Elastic constant C12, elastic constant C44 and formation energy for a set of crystals of space group P-6m2 that contain sulfur

So far, 9 crystals of space group P-6m2 that contain sulfur have been calculated with PET-MAD-S 1.6 in UPET, and their elastic constant C12, elastic constant C44 and formation energy are listed in the table.

| crystal | C12 (GPa) | C44 (GPa) | formation energy (eV/atom) |
|---|---|---|---|
| La2Se2S | 61.3 | 8.2 | -2.09 |
| Y2MgGeS6 | 67.7 | 17.4 | -1.46 |
| Ba3SeS2 | 27.4 | 23.7 | -2.40 |
| LiScSeS | 63.4 | 25.2 | -1.76 |
| NaNbSeS | 51.3 | 39.3 | -1.32 |
| Y2Nb2SeSN4 | 155.7 | 58.0 | -1.60 |
| ZrTi7S8 | 65.4 | 99.3 | -1.69 |
| Ta2SeS | 127.8 | 116.7 | -0.55 |
| Nb2SeS | 91.2 | 148.3 | -0.89 |

Crystals with a higher elastic constant C44 mostly have a higher formation energy as well, though not in every case. Against this trend, LiScSeS has a higher elastic constant C44 than Y2MgGeS6 (25.2 GPa and 17.4 GPa), but its formation energy of -1.76 eV/atom is lower than the -1.46 eV/atom of Y2MgGeS6. For formation energy, the range runs from -2.40 eV/atom for Ba3SeS2 up to -0.55 eV/atom for Ta2SeS.